Worked example: mean nearest-neighbour distance, formation energy and density of crystals that contain zirconium

Here 8 crystals that contain zirconium are set out with their mean nearest-neighbour distance, formation energy and density. None of these figures is measured: each was computed with MACE-MPA-0 in MACE.

<table>
<tr><th>crystal</th><th>mean nearest-neighbour distance (Å)</th><th>formation energy (eV/atom)</th><th>density (g/cm³)</th></tr>
<tr><td>ZrGe2Sn (P-4m2)</td><td>2.6768</td><td>0.28</td><td>4.961</td></tr>
<tr><td>Zr3Hf4Mn (Pmm2)</td><td>2.9588</td><td>0.06</td><td>9.989</td></tr>
<tr><td>ZrPt3Si2Ge2 (Pm)</td><td>2.5147</td><td>-0.53</td><td>10.667</td></tr>
<tr><td>ZrTaC2 (P2/m)</td><td>2.2655</td><td>-0.81</td><td>10.223</td></tr>
<tr><td>Zr3HfSe8 (C222)</td><td>2.6658</td><td>-1.18</td><td>5.452</td></tr>
<tr><td>ZrHfTi2N4 (Cccm)</td><td>2.1812</td><td>-1.75</td><td>8.080</td></tr>
<tr><td>KLaZrSnO6 (I-4)</td><td>2.1958</td><td>-2.78</td><td>5.756</td></tr>
<tr><td>ZrTiO4 (P2_1/c)</td><td>1.9901</td><td>-3.30</td><td>4.709</td></tr>
</table>

At one end of the range of mean nearest-neighbour distances stands Zr3Hf4Mn, with 2.9588 Å. At the other end is ZrTiO4, with 1.9901 Å. Crystals with a higher formation energy tend, on the whole, to have a larger mean nearest-neighbour distance as well. Compare ZrGe2Sn with Zr3Hf4Mn: ZrGe2Sn has the higher formation energy, 0.28 eV/atom as against 0.06 eV/atom, and yet its mean nearest-neighbour distance (2.6768 Å) is smaller than that of Zr3Hf4Mn (2.9588 Å).